Calculated outward shift of the neighbours and density of states near the Fermi level of point defects in crystals that contain phosphorus

Listed here are 9 point defects in crystals that contain phosphorus together with their outward shift of the neighbours and density of states near the Fermi level, each obtained from a PBE calculation in VASP.

```
crystal	crystal structure	defect	mean outward shift of neighbours (Å)	DOS within 0.4 eV of the Fermi level (states/eV per atom)
GaB5PN5	P3m1	N vacancy (site 1 of 5), cell of 47 atoms	-0.38	0.049
Ga4PN3	P3m1	N vacancy (site 2 of 3), cell of 31 atoms	-0.06	0.120
Ga4AsPN2	P3m1	N vacancy (site 2 of 2), cell of 31 atoms	-0.09	0.134
LiCu2P2	I4/mmm	Cu-on-Li antisite, cell of 25 atoms	0.01	0.198
ScP	rock salt	P vacancy, cell of 31 atoms	0.08	0.250
Mo3PC2	R32	C vacancy, cell of 23 atoms	0.07	0.465
Mg4P2Se	P4/mmm	Mg vacancy (next to 2 P and 2 Se), cell of 27 atoms	0.11	0.473
CaCo2P2	I4/mmm	Ca vacancy, cell of 24 atoms	-0.01	0.634
FeNiP	P-62m	Ni-on-P antisite (next to 6 Fe and 3 Ni), cell of 27 atoms	0.08	0.774
```

- Where the density of states near the Fermi level is higher, the outward shift of the neighbours is mostly larger as well.
- Not every pair follows the pattern. For the Ca vacancy in CaCo2P2 and the P vacancy in ScP, the densities of states near the Fermi level are 0.634 states/eV per atom and 0.250 states/eV per atom, so the Ca vacancy in CaCo2P2 has the higher density of states near the Fermi level, yet the outward shifts of the neighbours are -0.01 Å and 0.08 Å, and the outward shift of the neighbours of the Ca vacancy in CaCo2P2 is the smaller one.
- The outward shift of the neighbours ranges from -0.38 Å for the N vacancy in GaB5PN5 to 0.11 Å for the Mg vacancy in Mg4P2Se.